# Density, bulk modulus and Poisson's ratio for a set of crystals of space group P-3m1

For 16 crystals of space group P-3m1, the following table gives the density, bulk modulus and Poisson's ratio as calculated with PBEsol in the unnamed code.

```
crystal,density (g/cm³),bulk modulus (GPa),Poisson's ratio
AlFe2Sn,8.179,178.09,0.287
TaNb2C3,10.143,328.25,0.223
AlGaAg2O4,6.835,163.27,0.346
Al2InN3,6.014,228.70,0.225
LuGa2InO6,7.447,184.85,0.316
Ti2RuC2N,6.749,299.76,0.310
CoCuSn2,8.650,114.88,0.318
Ta2NbGe3,10.602,162.02,0.317
Sc3CoCu2,5.615,108.63,0.321
Ti3Ni2,5.837,140.85,0.391
Zr2HfCN2,9.240,256.69,0.222
Sn3SeS2,5.632,58.61,0.278
NiSn2,8.267,77.57,0.347
ZrTiC2,5.978,246.56,0.219
In3Ir2,12.624,150.95,0.340
VWN2,11.858,380.78,0.234
```

The table shows a general tendency for the Poisson's ratio to decrease as the bulk modulus increases, although not in every case. An exception is AlGaAg2O4: its bulk modulus of 163.27 GPa is higher than that of Sn3SeS2 (58.61 GPa), while its Poisson's ratio of 0.346 is higher than that of Sn3SeS2 (0.278). Another exception appears with VWN2 and ZrTiC2. The bulk modulus of VWN2 is higher, 380.78 GPa compared with 246.56 GPa for ZrTiC2, but its Poisson's ratio (0.234) is higher than that of ZrTiC2 (0.219). For the crystals that contain carbon, 4 in number, the mean Poisson's ratio is 0.243, while the remaining crystals average 0.310.